Calculated density and mean nearest-neighbour distance of crystals that contain lithium

Using SevenNet with SevenNet-l3i5, density and mean nearest-neighbour distance were computed for 18 crystals that contain lithium, and these values make up the table below. Keep in mind that the mean atomic mass follows from the formula alone.

```
crystal     structure  mean atomic mass (u)  density (g/cm³)  mean nearest-neighbour distance (Å)
Li2AuSb         F-43m                 83.15              7.6                               2.8680
Cs2LiInCl6       R-3m                 60.03              3.3                               2.7988
LiMg2Pt       Heusler                 62.66              6.2                               2.7894
LiPd2Sn       Heusler                 84.62              8.7                               2.7536
LiMg2Au          R-3m                 63.13              5.6                               2.7479
LiGa2Pd        P4/mmm                 63.20              7.1                               2.7386
LiAl2Ag2       P4/nmm                 55.33              4.7                               2.6890
LiZn        CsCl type                 36.16              4.1                               2.6802
Li2CoCl4         Cmmm                 30.66              2.6                               2.4832
LiCu2          P6/mmm                 44.68              5.8                               2.4540
LiVS2            C2/m                 30.50              3.3                               2.4487
Li3InS2          Cmme                 33.29              2.1                               2.3850
KLiTa2O6           C2                 50.39              5.9                               2.0572
Na3LiO2          R-3m                 17.98              1.6                               2.0091
LiBS2             R3m                 20.47              2.3                               1.9890
LiGaO2         P4/mmm                 27.17              5.2                               1.9284
CaLiAlF6        P-31c                 20.89              2.9                               1.9081
Li2Ge2O5         Ccc2                 26.57              3.4                               1.7963
```

Of all entries, Li2AuSb shows the largest mean nearest-neighbour distance (2.8680 Å), while Li2Ge2O5 shows the smallest (1.7963 Å). As a rule, though not without exceptions, a higher mean atomic mass goes together with a larger mean nearest-neighbour distance in this table. Against the tendency, KLiTa2O6 combines a higher mean atomic mass than Li2CoCl4 (50.39 u against 30.66 u) with a mean nearest-neighbour distance that is smaller (2.0572 Å against 2.4832 Å).